**Calculated electron affinity and band gap of films that contain aluminium**

The following table holds 11 films that contain aluminium. For each of them the electron affinity and band gap were calculated with PBEsol+D3, and the program used was GPAW 26.7.0. The crystal structures used here had been relaxed beforehand with r2SCAN.

| crystal | crystal structure | film | electron affinity (eV) | band gap (eV) |
|---|---|---|---|---|
| AlN(10-10) | wurtzite | 16.2 Å | 2.88 | 2.81 |
| GaAlN2(010) | Cm | 7.9 Å | 3.52 | 2.22 |
| MgAl2C2(10-11) | P-3m1 | 7.9 Å | 2.14 | 1.49 |
| Al2InBP4(11-20) | P3m1 | 3.8 Å | 3.90 | 1.27 |
| AlSb(110) | zinc blende | 13.2 Å | 4.18 | 0.70 |
| AlGa4Sb5(100) | Imm2 | 8.7 Å | 3.99 | 0.66 |
| InAlSb2(11-20) | R3m | 11.2 Å | 3.99 | 0.64 |
| AlP(110) | zinc blende | 5.8 Å | 5.08 | 0.38 |
| Al2GaAs3(11-20) | P3m1 | 6.0 Å | 4.89 | 0.34 |
| AlGa4As4P(100) | Imm2 | 6.0 Å | 4.83 | 0.34 |
| Al2GaN3(11-20) | P-3m1 | 7.3 Å | 4.34 | 0.26 |

On the whole, the electron affinity is smaller where the band gap is larger, although this is a tendency and not a strict rule. AlP(110) and Al2GaN3(11-20) go against this. Although AlP(110) has the larger band gap of the two (0.38 eV and 0.26 eV), its electron affinity of 5.08 eV is larger than the 4.34 eV of Al2GaN3(11-20). Splitting the table in two, we find a mean electron affinity of 4.60 eV for the 3 crystals that contain phosphorus and of 3.74 eV for the rest.